## Computed density and mean nearest-neighbour distance for crystals that contain silicon

All values in the table were calculated with PET-OMat-S using UPET. They cover the density and mean nearest-neighbour distance of 10 crystals that contain silicon.

| crystal | structure | density (g/cm³) | mean nearest-neighbour distance (Å) |
|---|---|---|---|
| Ti2NbVSi8 | Pmm2 | 4.51 | 2.500 |
| NiSi2 | I4/mcm | 5.07 | 2.430 |
| Ti2Co3PtSi2 | Pm | 8.29 | 2.389 |
| CoNiRuSi6 | I4mm | 5.18 | 2.345 |
| Si2Ge2PbC | Cm | 5.65 | 2.232 |
| Si5Ge2PbC4 | Pmm2 | 5.04 | 2.074 |
| Si3Sn2C5 | P3m1 | 4.95 | 1.962 |
| WSiC2 | P-4m2 | 8.27 | 1.943 |
| ThSiO4 | I4_1/amd | 6.53 | 1.776 |
| Si3GeO8 | P-4 | 2.52 | 1.642 |

In the table, Si3GeO8 has the smallest mean nearest-neighbour distance, 1.642 Å, and Ti2NbVSi8 the largest, 2.500 Å. Sorting by density leaves the mean nearest-neighbour distance without a recognizable pattern.